## Defect formation energy, maximum shift of a host atom and outward shift of the neighbours for a set of point defects in crystals that contain platinum

What follows is a table of 12 point defects in crystals that contain platinum with their defect formation energy, maximum shift of a host atom and outward shift of the neighbours, each value calculated with SevenNet-0 in SevenNet 0.13.0.

```
crystal      crystal structure                                                                        defect  defect formation energy (eV)  max. shift of a host atom (Å)  mean outward shift of neighbours (Å)
Pt4Ru                   I4/mmm                          Pt vacancy (next to 8 Pt and 4 Ru), cell of 24 atoms                          1.20                           0.20                                -0.091
Al3CuPt                  P-3m1                                                  Cu vacancy, cell of 29 atoms                          0.58                           0.09                                -0.048
PdPt3Si4                    Pm                                    Si vacancy (site 2 of 4), cell of 31 atoms                          0.54                           0.11                                 0.028
FePt                    P4/mmm  Fe-on-Pt antisite, +1.6% biaxial strain in the (001) plane, cell of 32 atoms                          0.86                           0.10                                 0.058
FePt3                   P4/mmm                                    Pt vacancy (site 2 of 2), cell of 31 atoms                          1.21                           0.06                                -0.035
Nb3Pt                    Pm-3n                                           Pt-on-Nb antisite, cell of 32 atoms                          1.12                           0.02                                 0.002
PtRu                    P4/mmm                                                  Pt vacancy, cell of 31 atoms                          1.45                           0.19                                -0.143
CuPt                      R-3m                                           Pt-on-Cu antisite, cell of 32 atoms                          0.04                           0.06                                 0.035
K2PtH6                   Fm-3m                                                   K vacancy, cell of 35 atoms                          1.99                           0.03                                 0.025
PtSb2                     Pa-3                                           Sb-on-Pt antisite, cell of 24 atoms                          0.40                           0.23                                 0.231
CuPt3               Cu3Au type                                           Cu-on-Pt antisite, cell of 32 atoms                          0.27                           0.05                                -0.041
Pt10Si2SnPb               Pmmm                                           Sn-on-Si antisite, cell of 28 atoms                          1.92                           0.17                                 0.153
```

The largest outward shift of the neighbours belongs to the Sb-on-Pt antisite in PtSb2 and the smallest outward shift of the neighbours belongs to the Pt vacancy in PtRu, with values of 0.231 Å and -0.143 Å. Sorting the table by outward shift of the neighbours does not bring the defect formation energy into any recognisable order.

All defects here are neutral, with energies given for atoms exchanged with the pure elements.